**Computed formation energy and minimum direct gap of crystals that contain barium**

Below are the formation energy and minimum direct gap of 8 crystals that contain barium. These were computed, not measured. We used RPBE as run in VASP 6.6.1. We did not calculate the mean atomic mass. We read it off the chemical formula.

```
crystal           structure  formation energy (eV/atom)  mean atomic mass (u)  minimum direct gap (eV)
BaMg2Sb2              P-3m1                      -0.769                  85.9                    1.398
BaSrTi2O6             Fm-3m                      -2.917                  41.7                    1.730
BaTiAl2O6             I-42m                      -2.477                  33.5                    1.822
BaMg2P2               P-3m1                      -0.923                  49.6                    1.852
BaTiO3     cubic perovskite                      -2.912                  46.6                    1.887
Ba2TaAlO6             Fm-3m                      -2.781                  57.9                    3.530
BaSrZr2O6              Pmm2                      -3.104                  50.3                    3.533
BaSrHf2O6              Pmm2                      -3.191                  67.8                    3.968
```

BaSrHf2O6 had the largest minimum direct gap in the table, 3.968 eV. BaMg2Sb2 had the smallest, 1.398 eV. A higher formation energy generally went with a smaller minimum direct gap. This was a tendency, not a strict rule.

BaMg2P2 went against this. Its formation energy was higher than that of BaSrTi2O6 (-0.923 eV/atom against -2.917 eV/atom). Yet its minimum direct gap was larger: 1.852 eV against 1.730 eV. The 3 crystals that contain titanium had a mean minimum direct gap of 1.813 eV. The others averaged 2.856 eV. The results did not tell us which crystals can be made. Some of them exist only on paper.